The table lists lattice parameter a, elastic constant C44 and longitudinal speed of sound for 13 crystals of space group P-43m that contain nitrogen, all calculated with PET-OMat-S in UPET.

```
crystal	a (Å)	C44 (GPa)	longitudinal speed of sound (km/s)
Y3GaN4	5.10	43.98	5.59
GaIn3N4	4.92	92.42	5.75
AlIn3N4	4.88	97.15	6.11
Mg4MoN4	4.87	73.83	8.08
Mg4OsN4	4.86	60.22	6.58
Mg4MnN4	4.83	37.80	7.60
Mg4VN4	4.82	70.28	8.65
Sc3GaN4	4.81	68.46	7.38
Al4PN3	4.68	110.08	9.52
Ga3AlN4	4.51	153.14	7.78
GaAl3N4	4.44	167.74	9.38
InB3N4	4.03	121.25	8.95
B4PN3	3.89	283.65	13.70
```

B4PN3 shows the highest elastic constant C44 here (283.65 GPa), Mg4MnN4 the lowest (37.80 GPa). On the whole, the crystals with a larger lattice parameter a are those with a lower elastic constant C44, with some exceptions. Compare GaIn3N4 with Mg4MnN4: GaIn3N4 has the larger lattice parameter a, 4.92 Å against 4.83 Å, and still its elastic constant C44 (92.42 GPa) is higher than that of Mg4MnN4 (37.80 GPa). The same kind of exception occurs for AlIn3N4 against Sc3GaN4. With 4.88 Å, AlIn3N4 has the larger lattice parameter a of the two (4.81 Å for Sc3GaN4), while its elastic constant C44 of 97.15 GPa is higher than the 68.46 GPa of Sc3GaN4. For the 4 crystals that contain magnesium, the mean elastic constant C44 comes to 60.53 GPa. The other crystals give a mean of 126.43 GPa.